Minimum direct gap and electron affinity for a set of sheets that contain selenium

This table holds the minimum direct gap and electron affinity that I calculated for 7 sheets that contain selenium. The calculations were done with r2SCAN in GPAW 26.7.0. Before these calculations, I had relaxed the crystal structures with PBEsol.

| crystal | minimum direct gap (eV) | electron affinity (eV) |
|---|---|---|
| HfPtSe4 | 0.9 | 4.93 |
| Sc2Te2Se | 1.4 | 4.71 |
| MgAl2Se4 | 2.0 | 3.20 |
| TaReSe4 | 1.4 | 4.10 |
| MgIn2Se4 | 1.3 | 4.31 |
| Bi2Te2Se | 1.5 | 4.42 |
| GeSeS | 1.0 | 5.80 |

I find the largest electron affinity for GeSeS (5.80 eV) and the smallest for MgAl2Se4 (3.20 eV). Crystals with a larger electron affinity mostly have a smaller minimum direct gap. An exception is Sc2Te2Se: its electron affinity (4.71 eV) is larger than that of MgIn2Se4 (4.31 eV), yet its minimum direct gap (1.4 eV) is larger than that of MgIn2Se4 (1.3 eV).